Using VASP with PBEsol, the electron affinity, in-plane Young's modulus and ionisation energy were calculated for 15 single layers, and the results are collected in the table below.

```
crystal   electron affinity (eV)  in-plane Young's modulus (N/m)  ionisation energy (eV)
TiS3                       5.152                              92                     5.4
YCl3                       3.279                              10                     8.3
PdS2                       4.284                              65                     5.6
GeI2                       3.744                              25                     5.8
NbS2Br2                    3.978                              47                     5.5
CdS                        4.467                              69                     5.2
PbBi2Te4                   4.423                              67                     5.4
AlBN2                      1.967                             147                     5.3
LaClO                      2.926                              94                     7.1
GeSnSe2                    3.414                              38                     4.4
SnBi2Te4                   4.391                              69                     5.1
Cs2O                       1.059                              14                     1.9
PbBi2Se4                   5.101                              82                     5.9
Mg3Br5Cl                   2.449                              34                     7.3
NbS2I2                     3.984                              40                     5.4
```

Comparing the in-plane Young's modulus with the ionisation energy does not show a clear pattern in this table.